Reading a table of films with (110) faces: ionisation energy and band gap

The ionisation energy and band gap of 9 films with (110) faces appear in the table that follows. They come from calculations with revTPSS, carried out in VASP. The crystal structures had been relaxed beforehand with PBEsol.

```
crystal         crystal structure                     film  ionisation energy (eV)  band gap (eV)
BaTe(110)                       –  10 Å, Ba at the surface                    4.03           1.59
BaSrTe2(110)                    –  10 Å, Sr at the surface                    4.35           1.69
Na2Ag5Br7(110)                  –  14 Å, Na at the surface                    4.46           1.45
Si(110)                   diamond          7.7 Å, H-capped                    4.84           1.20
Zn5Se3O2(110)                   –   10 Å, O at the surface                    5.22           0.60
Zn2SeO(110)                     –    8 Å, O at the surface                    5.38           0.68
BaCdTe2(110)                    –  10 Å, Cd at the surface                    5.71           0.48
Zn5Se3S2(110)                   –   10 Å, S at the surface                    5.76           2.02
LiInSe2(110)                I-42d                    4.2 Å                    6.02           2.54
```

In this table there is no clear relation between the band gap and the ionisation energy. The ionisation energy is highest for LiInSe2(110) (6.02 eV) and lowest for BaTe(110) (4.03 eV).